Below are the maximum atomic spin moment and Fermi velocity of 13 crystals of three elements. They come from RPBE calculations in SIESTA. Structural relaxation was done separately, with PBE. The mean atomic mass is not a calculated result. It follows from the formula.

| crystal | mean atomic mass (u) | max. spin moment of an atom (μB) | mean Fermi velocity (×10⁵ m/s) |
|---|---|---|---|
| MnZnPd2 (Pmmm) | 83.3 | 4.1 | 6.43 |
| MnFePt2 (I-4m2) | 125.2 | 3.6 | 3.47 |
| Fe2CoPt (R3m) | 91.4 | 2.9 | 3.45 |
| TaCoMo (P3m1) | 111.9 | 1.6 | 3.35 |
| TaCoRe (P3m1) | 142.0 | 1.7 | 3.31 |
| Fe2NiPt (P2/m) | 91.4 | 2.9 | 3.14 |
| TaCo2Ni (Pmm2) | 89.4 | 1.4 | 2.76 |
| NiAu2Pd (P4/mmm) | 139.8 | 0.5 | 2.75 |
| Ti2MnCo (P4/mmm) | 52.4 | 0.4 | 2.71 |
| FeCoNi (Imm2) | 57.8 | 2.6 | 2.56 |
| CoNiPd2 (P4/mmm) | 82.6 | 2.0 | 2.15 |
| VCo2Si (Heusler) | 49.2 | 1.1 | 2.04 |
| VPtSi (half-Heusler) | 91.4 | 1.1 | 1.61 |

MnZnPd2 has the largest maximum atomic spin moment, 4.1 μB. Ti2MnCo has the smallest maximum atomic spin moment, 0.4 μB. In most cases, a higher Fermi velocity goes with a larger maximum atomic spin moment.

An exception is TaCoMo. Its Fermi velocity of 3.35 ×10⁵ m/s is higher than the 2.56 ×10⁵ m/s of FeCoNi. Its maximum atomic spin moment of 1.6 μB is smaller than the 2.6 μB of FeCoNi. The mean maximum atomic spin moment is 3.0 μB among the 4 crystals that contain iron and 1.5 μB among the remaining ones.